## How crystals that contain lithium differ in volume per atom and band gap

For 7 crystals that contain lithium, the volume per atom and band gap shown below come from calculations with vdW-DF-C09, run in SIESTA. Of all the numbers in the table, only the mean atomic mass is fixed by the formula instead of calculated.

| crystal | mean atomic mass (u) | volume per atom (Å³) | band gap (eV) |
|---|---|---|---|
| LiH2N (Fddd) | 6 | 7.7 | 3.256 |
| LiRhO2 (R-3m) | 35 | 9.4 | 1.357 |
| LiNbO3 (R3c) | 30 | 10.6 | 3.347 |
| LiCl (rock salt) | 21 | 16.6 | 6.503 |
| LiPbN (P4_2/mmc) | 76 | 17.2 | 0.000 |
| SrLiN (P4_2/mmc) | 36 | 17.9 | 0.246 |
| LiBiS2 (Amm2) | 70 | 22.4 | 0.621 |

By and large, the higher the mean atomic mass, the larger the volume per atom. The tendency has exceptions, among them LiRhO2 and LiCl. Although the mean atomic mass of LiRhO2 is higher, at 35 u against 21 u, its volume per atom is smaller: 9.4 Å³ against 16.6 Å³. Looking at volume per atom alone, LiBiS2 leads with 22.4 Å³, and LiH2N trails with 7.7 Å³.